### Crystals that contain oxygen and their band gaps

The numbers below are calculated, not measured. They give band gaps for 11 crystals that contain oxygen, from PBEsol runs in CP2K. The structures were relaxed with LDA before these calculations. The mean atomic mass only depends on the formula. It isn't one of the calculated values.

| crystal | band gap (eV) | mean atomic mass (u) |
|---|---|---|
| Li8TiO6 (P6_3cm) | 4.32 | 13 |
| LuNbO4 (P-4m2) | 1.13 | 55 |
| HfO2 (P2_1/c) | 4.03 | 70 |
| CaMgSi2O6 (C2/c) | 5.21 | 22 |
| SiO2 (P3_221) | 5.81 | 20 |
| TiO2 (Pbcn) | 2.66 | 27 |
| LaScNb2O8 (C2) | 3.22 | 41 |
| ScAlMgO4 (R3m) | 4.44 | 23 |
| SnO2 (Pbcn) | 1.33 | 50 |
| NaCrO2 (C2/m) | 1.69 | 27 |
| ZrO2 (P4_2/nmc) | 4.06 | 41 |

- Mean atomic mass and band gap tend to go opposite ways. Where the mean atomic mass is higher, the band gap is usually smaller.
- HfO2 and NaCrO2 go against this. HfO2 has the higher mean atomic mass of the two (70 u against 27 u), but its band gap is larger: 4.03 eV against 1.69 eV.
- Of all these crystals, SiO2 has the largest band gap and LuNbO4 the smallest. The values are 5.81 eV and 1.13 eV.

The calculations say nothing about whether each crystal can be made. Some of them exist only on paper.